The table below lists 6 films with (11-20) faces with their surface energy relative to the bulk and H2, band gap, ionisation energy and electron affinity. All of these values come from PBEsol calculations run in SIESTA.

| crystal | crystal structure | film | surface energy against bulk and H2 (J/m²) | band gap (eV) | ionisation energy (eV) | electron affinity (eV) |
|---|---|---|---|---|---|---|
| Ge3Sn(11-20) | R3m | 8.4 Å, H-capped | 0.24 | 0.9 | 4.36 | 3.510 |
| SiGe2Sn(11-20) | R3m | 6.2 Å, H-capped | 0.16 | 1.4 | 4.61 | 3.234 |
| SiGe3(11-20) | P3m1 | 8.0 Å, H-capped | 0.20 | 1.5 | 4.65 | 3.168 |
| Ge(11-20) | P6_3/mmc | 6.1 Å, H-capped | 0.24 | 2.0 | 4.89 | 2.858 |
| SiGeSn2(11-20) | P3m1 | 4.3 Å, H-capped | 0.12 | 2.3 | 5.27 | 2.971 |
| SiSn(11-20) | wurtzite | 4.2 Å, H-capped | 0.21 | 2.7 | 5.39 | 2.662 |

If you scan the electron affinity column, the top value belongs to Ge3Sn(11-20) with 3.510 eV and the bottom value to SiSn(11-20) with 2.662 eV. As a rough pattern, crystals with a larger electron affinity tend to have a lower ionisation energy, though not every pair follows it. SiGeSn2(11-20) and Ge(11-20) go against the trend. SiGeSn2(11-20) has the larger electron affinity of the two (2.971 eV versus 2.858 eV), but its ionisation energy of 5.27 eV is higher than the 4.89 eV we get for Ge(11-20).